Computed electron affinity and band gap for films that contain aluminium

The electron affinity and band gap of 8 films that contain aluminium are listed in the table below. All values were calculated at the r2SCAN level with VASP 6.6.1. All calculations were performed on geometries previously relaxed with PBE.

| crystal | crystal structure | film | electron affinity (eV) | band gap (eV) |
|---|---|---|---|---|
| Al2Ga2InAs5(11-20) | R3m | 6.2 Å | 4.754 | 0.63 |
| Al2GaSb3(11-20) | P3m1 | 8.8 Å | 4.017 | 0.97 |
| Al4GaP5(100) | I-4m2 | 3.9 Å | 3.693 | 2.53 |
| GaAlN2(010) | Cm | 6.3 Å | 3.449 | 2.66 |
| Al2O3(110) | C2/m | 8.6 Å | 2.907 | 3.84 |
| Li3Al2GaO6(10-10) | P31m | 13.9 Å | 3.813 | 2.34 |
| Al2CS(11-20) | R3m | 8.6 Å | 3.859 | 0.88 |
| Al2SeS(100) | Pmn2_1 | 9.4 Å | 4.078 | 1.31 |

The smallest electron affinity is obtained for Al2O3(110), with 2.907 eV, and the largest for Al2Ga2InAs5(11-20), with 4.754 eV. Crystals with a larger band gap tend to have a smaller electron affinity. An exception is found for Al2SeS(100) and Al2CS(11-20). The band gap of Al2SeS(100) is larger (1.31 eV against 0.88 eV), yet its electron affinity is larger (4.078 eV against 3.859 eV).